Calculations with PBEsol in VASP have now been completed for 6 point defects in crystals that contain selenium, and the table presents the resulting change in volume per atom, distance to the site's neighbours and maximum atomic spin moment.

```
crystal    crystal structure                      defect  change in volume (%)  mean distance to neighbours (Å)  max. spin moment of an atom (μB)
Cr2Se3                   R-3                      25% Co                  -7.6                            2.421                              2.78
Cr2CuSe4              spinel  Fe-doped, cell of 28 atoms                   0.7                            2.334                              2.84
Ga2HgSe4                 I-4  Sn-doped, cell of 35 atoms                   1.3                            2.709                              0.15
Zn4SeS3                   Pm                    6.25% In                   2.8                            2.629                              0.24
Zn4CdSe4S                R3m  Sb-doped, cell of 30 atoms                   2.8                            2.802                              0.24
ZnHgSeSO8                 Pm   N-doped, cell of 24 atoms                   3.0                            1.820                              0.56
```

The table shows a tendency for the distance to the site's neighbours to decrease as the maximum atomic spin moment increases, though not without exceptions. One departure from the trend concerns Cr2Se3 with 25% Co and N-doped ZnHgSeSO8. With a maximum atomic spin moment of 2.78 μB, Cr2Se3 with 25% Co lies above N-doped ZnHgSeSO8 at 0.56 μB, but its distance to the site's neighbours, 2.421 Å, is larger than that of N-doped ZnHgSeSO8, 1.820 Å.